### Calculated mean nearest-neighbour distance and minimum direct gap of crystals of two elements

The table lists the mean nearest-neighbour distance and minimum direct gap of 12 crystals of two elements, calculated with r2SCAN+D3(BJ) in VASP 6.6.1. The listed mean atomic mass derives from composition alone, not from the calculations.

```
crystal             mean nearest-neighbour distance (Å)  minimum direct gap (eV)  mean atomic mass (u)
MoF6 (Pnma)                                       1.836                    4.423                    30
BeS (NiAs type)                                   2.299                    4.074                    21
InBr3 (P2_1/c)                                    2.504                    2.970                    89
B4C3 (R-3m)                                       1.611                    2.818                    11
ZnTe (zinc blende)                                2.632                    1.887                    96
BaS2 (Cmmm)                                       2.484                    1.810                    67
Cs2S (rutile)                                     3.396                    1.459                    99
PtS2 (P6_3mc)                                     2.385                    1.260                    86
ZrS2 (P6_3/mmc)                                   2.582                    1.107                    52
GaTe (P-6m2)                                      2.545                    1.089                    99
RuSe2 (Pa-3)                                      2.469                    0.798                    86
LaN (rock salt)                                   2.641                    0.167                    76
```

The largest mean nearest-neighbour distance in the table belongs to Cs2S (3.396 Å), the smallest mean nearest-neighbour distance to B4C3 (1.611 Å). In most cases, the higher the mean atomic mass, the larger the mean nearest-neighbour distance. Compared with ZrS2, PtS2 has a higher mean atomic mass (86 u versus 52 u) and yet a smaller mean nearest-neighbour distance (2.385 Å versus 2.582 Å).